For 11 crystals that contain magnesium, the table reports volume per atom, density and minimum direct gap as obtained from calculations with LDA. These calculations were carried out in GPAW. The mean atomic mass requires no calculation beyond the formula of each crystal.

```
crystal    structure  volume per atom (Å³)  mean atomic mass (u)  density (g/cm³)  minimum direct gap (eV)
Mg2SeS         I-42d                 23.49                    40              2.8                    2.878
MgSiAs2        I-42d                 22.80                    51              3.7                    1.057
Mg2SnF6        P-62m                 12.88                    31              4.0                    3.944
MgS           P6_3mc                 21.84                    28              2.1                    3.348
MgTiO3          P4mm                 11.73                    24              3.4                    3.141
Mg5CdTe6          C2                 25.61                    83              5.4                    1.153
MgScNO        P4/mmm                 10.13                    25              4.1                    0.697
MgHgS2           R3m                 23.21                    72              5.2                    0.716
MgTiBi2O6        R-3                 11.85                    59              8.2                    2.502
Mg2TeSe          R3m                 28.58                    64              3.7                    1.676
MgO         P6_3/mmc                 10.70                    20              3.1                    3.494
```

Where the volume per atom is larger, the mean atomic mass is usually higher as well. A counterexample is found in Mg2SeS and MgTiBi2O6. With 23.49 Å³ against 11.85 Å³, Mg2SeS has the larger volume per atom. With 40 u against 59 u, its mean atomic mass is still lower than that of MgTiBi2O6. Mg2SeS and MgHgS2 have nearly the same volume per atom, 23.49 Å³ and 23.21 Å³. Their mean atomic masses differ clearly, at 40 u and 72 u.